Point defects in crystals that contain gold and their calculated substitution energy and change in volume per atom

For this part of the work we calculated the substitution energy and change in volume per atom of 8 point defects in crystals that contain gold, using PBEsol as implemented in Quantum ESPRESSO, and the results are collected in the table below.

```
crystal	crystal structure	defect	substitution energy (eV)	change in volume (%)
Hf2Au	I4/mmm	Zr-doped, −0.75% biaxial strain in the (001) plane, cell of 27 atoms	0.0	0.12
Au2O3	Fdd2	N-doped, cell of 30 atoms	3.0	0.43
Ag5Au	P-3m1	Li-doped, cell of 24 atoms	-0.5	-0.47
CuAu3	P4/mmm	Cd-doped, cell of 32 atoms	0.0	1.69
TiAu2	I4/mmm	Nb-doped, cell of 27 atoms	1.2	0.47
Au	I4/mmm	Li-doped, +1.6% biaxial strain in the (001) plane, cell of 27 atoms	-1.4	-0.70
MnAu	CsCl type	Cu-doped, cell of 32 atoms	-0.3	-0.68
V3Au	Pm-3n	Cd-doped, cell of 32 atoms	1.4	0.53
```

The change in volume per atom ranges from -0.70 % for Li-doped Au up to 1.69 % for Cd-doped CuAu3. The table suggests that a higher substitution energy goes, more often than not, with a larger change in volume per atom. Against this trend, N-doped Au2O3 combines a higher substitution energy than Cd-doped CuAu3 (3.0 eV versus 0.0 eV) with a change in volume per atom that is smaller (0.43 % versus 1.69 %).